So far I have finished 11 crystals that contain lead. The table shows their minimum direct gap and mean nearest-neighbour distance, all calculated with r2SCAN in VASP 6.6.1.

```
crystal,minimum direct gap (eV),mean nearest-neighbour distance (Å)
Ba2PbO4 (I4/mmm),1.99,2.294
SrPbF4 (R-3m),5.46,2.515
Pb8SeS7 (P2/m),0.67,2.990
Nb2Pb4O9 (P-3m1),2.94,2.118
PbS (P6_3mc),1.22,2.836
CaHf2PbO6 (P4/mmm),3.56,2.205
PbSe2O5 (P2_1/c),3.65,1.800
SnPbI2F2 (P4mm),2.16,2.798
Ba3Ti2PbO9 (Cmmm),2.14,2.155
MgSc2PbO6 (Imm2),0.94,2.047
Sn3PbO8 (Immm),0.82,2.073
```

I find the largest minimum direct gap for SrPbF4, at 5.46 eV, and the smallest minimum direct gap for Pb8SeS7, at 0.67 eV. The values of minimum direct gap do not follow the mean nearest-neighbour distance in any obvious way.